Volume per atom and density of crystals that contain selenium

This table reports the volume per atom and density of 11 crystals that contain selenium, calculated with MACE-MPA-0 using MACE. Unlike the other columns, the mean atomic mass comes from the formula alone, not from the calculations.

<table>
<tr><th>crystal</th><th>structure</th><th>volume per atom (Å³)</th><th>mean atomic mass (u)</th><th>density (g/cm³)</th></tr>
<tr><td>Cu2SeSO8</td><td>Amm2</td><td>12.5</td><td>30.5</td><td>4.06</td></tr>
<tr><td>Al2Ag2SeS3</td><td>C2</td><td>22.7</td><td>55.6</td><td>4.07</td></tr>
<tr><td>Zn6TeSe5</td><td>R32</td><td>20.3</td><td>76.2</td><td>6.25</td></tr>
<tr><td>Sn4Se5S3</td><td>Cm</td><td>26.4</td><td>80.5</td><td>5.06</td></tr>
<tr><td>Ga4Te2SeS</td><td>Pm</td><td>28.9</td><td>80.6</td><td>4.63</td></tr>
<tr><td>GaMo4Se8</td><td>F-43m</td><td>21.0</td><td>83.5</td><td>6.60</td></tr>
<tr><td>Zr3HfSe8</td><td>P1</td><td>23.4</td><td>90.3</td><td>6.42</td></tr>
<tr><td>ZnCd3Te2SeS</td><td>Pmm2</td><td>30.5</td><td>96.1</td><td>5.23</td></tr>
<tr><td>Cs2Pd2PtSe4</td><td>Fmmm</td><td>30.6</td><td>110.0</td><td>5.98</td></tr>
<tr><td>ZnPb3Se4</td><td>R-3m</td><td>27.0</td><td>125.4</td><td>7.71</td></tr>
<tr><td>Pb4TeSe3</td><td>R-3m</td><td>31.5</td><td>149.2</td><td>7.87</td></tr>
</table>

- With 7.87 g/cm³, Pb4TeSe3 shows the highest density in the table, while the lowest density, 4.06 g/cm³, belongs to Cu2SeSO8.
- Crystals with a higher mean atomic mass tend to have a higher density as well.
- One deviation concerns Cs2Pd2PtSe4 and GaMo4Se8, where the mean atomic mass is higher for Cs2Pd2PtSe4 (110.0 u, compared with 83.5 u for GaMo4Se8) but the density of Cs2Pd2PtSe4 (5.98 g/cm³) is lower than that of GaMo4Se8 (6.60 g/cm³).
- The lower density of Cs2Pd2PtSe4 compared with GaMo4Se8 comes from the volume per atom, which is 30.6 Å³ against 21.0 Å³. This larger volume more than makes up for the heavier atoms of Cs2Pd2PtSe4.
- The 5 crystals that contain sulfur have a mean density of 4.61 g/cm³, compared with 6.80 g/cm³ for the rest.